### Calculated minimum optical phonon frequency, elastic constant C13 and maximum zone-centre phonon frequency without LO shift for crystals that contain lanthanum

This table lists minimum optical phonon frequency, elastic constant C13 and maximum zone-centre phonon frequency without LO shift for 13 crystals that contain lanthanum, all calculated with SevenNet-l3i5 in SevenNet.

```
crystal,min. optical phonon at Γ (cm⁻¹),C13 (GPa),"max. phonon at Γ, no LO shift (cm⁻¹)"
LaCeTa2Te2 (P4mm),27.7,49.9,179.27
LaZn2Al2 (P-3m1),73.7,52.4,253.35
LaZn3Si2 (P6/mmm),55.6,58.1,314.59
LaAlGa2S6 (P4/mmm),-163.0,58.0,366.35
RbLaZr2S6 (P4/mmm),-93.8,44.9,435.95
La2CoO4 (I4/mmm),39.5,96.2,577.03
RbLaSn2O6 (P4/mmm),28.4,84.5,655.07
LaScTiAlO6 (R3),114.7,98.2,658.79
KLaTa2O6 (P4/mmm),24.4,97.6,672.65
NaLaTa2O6 (P4/mmm),28.0,99.9,674.78
CaLaAlO4 (I4mm),122.2,128.2,677.18
LiLaTa2O6 (P4/mmm),-190.8,104.2,691.32
NaLaHf2O6 (P4/mmm),-84.1,105.4,759.35
```

Of all the crystals listed, CaLaAlO4 comes out with the highest elastic constant C13, 128.2 GPa, while RbLaZr2S6 has the lowest, 44.9 GPa. Roughly speaking, crystals with a higher maximum zone-centre phonon frequency without LO shift tend to have a higher elastic constant C13 too. RbLaZr2S6 and LaZn2Al2 don't follow the trend. The maximum zone-centre phonon frequency without LO shift of RbLaZr2S6 is 435.95 cm⁻¹, that of LaZn2Al2 253.35 cm⁻¹, yet RbLaZr2S6 has the lower elastic constant C13: 44.9 GPa against 52.4 GPa. Here's a series where only one element changes down the group: LiLaTa2O6 104.2 GPa, NaLaTa2O6 99.9 GPa, KLaTa2O6 97.6 GPa. Elastic constant C13 goes down at each step. Look for minus signs in the phonon column. A negative value here stands for an imaginary frequency, and that tells us the structure is not stable as it is.